# Mercury vacancies and their maximum shift of a host atom and outward shift of the neighbours

The table contains 8 mercury vacancies. For each crystal it shows the maximum shift of a host atom and outward shift of the neighbours, calculated with PBE in Quantum ESPRESSO.

| crystal | crystal structure | defect | max. shift of a host atom (Å) | mean outward shift of neighbours (Å) |
|---|---|---|---|---|
| Cs2HgPdI6 | I4/mmm | Hg vacancy, cell of 39 atoms | 0.6 | 0.63 |
| CdHgTeSe | R3m | Hg vacancy, cell of 27 atoms | 0.3 | -0.12 |
| ZnHgS2 | P3m1 | Hg vacancy (site 3 of 3), cell of 35 atoms | 0.3 | -0.20 |
| HgCdTe2 | P-4m2 | Hg vacancy, cell of 31 atoms | 0.2 | -0.25 |
| ZnCdHgS3 | P3m1 | Hg vacancy (site 2 of 2), cell of 35 atoms | 0.2 | -0.17 |
| Cd3Hg3Te4Se2 | P3m1 | Hg vacancy (site 2 of 3), cell of 35 atoms | 0.2 | -0.04 |
| K4HgP2 | R-3m | Hg vacancy, cell of 27 atoms | 0.2 | -0.03 |
| BaHg | CsCl type | Hg vacancy, cell of 31 atoms | 0.0 | 0.04 |

Among these crystals, the outward shift of the neighbours ranges from -0.25 Å for the Hg vacancy in HgCdTe2 to 0.63 Å for the Hg vacancy in Cs2HgPdI6. For these crystals, the maximum shift of a host atom and the outward shift of the neighbours are not related in any obvious way. For the 4 crystals that contain cadmium, the mean outward shift of the neighbours is -0.14 Å, compared with 0.11 Å for the others.